Data on films with (100) faces: surface energy, work function and density of states near the Fermi level

The surface energy, work function and density of states near the Fermi level of the 12 films with (100) faces in the following table are calculated values, obtained with PBEsol as implemented in VASP 6.6.1.

```json
[
  {"crystal": "HfTi2(100)", "crystal structure": "C2/m", "film": "4.8 Å", "surface energy (J/m²)": 1.78, "work function (eV)": 4.190, "DOS within 0.2 eV of the Fermi level (states/eV per atom)": 1.64},
  {"crystal": "CoReB(100)", "crystal structure": "Pnma", "film": "8.3 Å", "surface energy (J/m²)": 3.81, "work function (eV)": 5.390, "DOS within 0.2 eV of the Fermi level (states/eV per atom)": 0.85},
  {"crystal": "Sn(100)", "crystal structure": "I4_1/amd", "film": "17.5 Å", "surface energy (J/m²)": 0.55, "work function (eV)": 4.095, "DOS within 0.2 eV of the Fermi level (states/eV per atom)": 0.53},
  {"crystal": "InPd3(100)", "crystal structure": "I4/mmm", "film": "4.1 Å", "surface energy (J/m²)": 1.62, "work function (eV)": 4.816, "DOS within 0.2 eV of the Fermi level (states/eV per atom)": 0.61},
  {"crystal": "CrNi3(100)", "crystal structure": "I4/mmm", "film": "3.5 Å", "surface energy (J/m²)": 2.81, "work function (eV)": 4.901, "DOS within 0.2 eV of the Fermi level (states/eV per atom)": 1.45},
  {"crystal": "LaNi2As2(100)", "crystal structure": "P4/nmm", "film": "8.4 Å", "surface energy (J/m²)": 1.17, "work function (eV)": 4.042, "DOS within 0.2 eV of the Fermi level (states/eV per atom)": 0.67},
  {"crystal": "NbFeO4(100)", "crystal structure": "Cmmm", "film": "9.8 Å", "surface energy (J/m²)": 1.10, "work function (eV)": 5.589, "DOS within 0.2 eV of the Fermi level (states/eV per atom)": 0.48},
  {"crystal": "Ti2GaSeS2(100)", "crystal structure": "C2", "film": "7.1 Å", "surface energy (J/m²)": 0.62, "work function (eV)": 3.855, "DOS within 0.2 eV of the Fermi level (states/eV per atom)": 0.67},
  {"crystal": "NiCu2(100)", "crystal structure": "Immm", "film": "3.7 Å", "surface energy (J/m²)": 2.19, "work function (eV)": 4.594, "DOS within 0.2 eV of the Fermi level (states/eV per atom)": 0.70},
  {"crystal": "GdFe2Ge2(100)", "crystal structure": "I4/mmm", "film": "6.0 Å", "surface energy (J/m²)": 1.99, "work function (eV)": 3.987, "DOS within 0.2 eV of the Fermi level (states/eV per atom)": 0.93},
  {"crystal": "TaNi3(100)", "crystal structure": "Pmmn", "film": "4.2 Å", "surface energy (J/m²)": 2.52, "work function (eV)": 4.968, "DOS within 0.2 eV of the Fermi level (states/eV per atom)": 0.74},
  {"crystal": "Co2W2BAs(100)", "crystal structure": "Pmn2_1", "film": "5.1 Å", "surface energy (J/m²)": 2.87, "work function (eV)": 4.761, "DOS within 0.2 eV of the Fermi level (states/eV per atom)": 0.90}
]
```

- Among the entries, CoReB(100) has the highest surface energy at 3.81 J/m², while Sn(100) has the lowest, at 0.55 J/m².
- The surface energy and the density of states near the Fermi level tend to rise together: where the surface energy is higher, the density of states near the Fermi level is mostly higher too.
- CoReB(100) and HfTi2(100) go against this: CoReB(100) has the higher surface energy of the two (3.81 J/m² against 1.78 J/m²), yet its density of states near the Fermi level is lower (0.85 states/eV per atom against 1.64 states/eV per atom).
- Another case of this kind is found in TaNi3(100) and GdFe2Ge2(100). At 2.52 J/m², the surface energy of TaNi3(100) is higher than the 1.99 J/m² of GdFe2Ge2(100), but the density of states near the Fermi level of TaNi3(100), 0.74 states/eV per atom, is lower than the 0.93 states/eV per atom of GdFe2Ge2(100).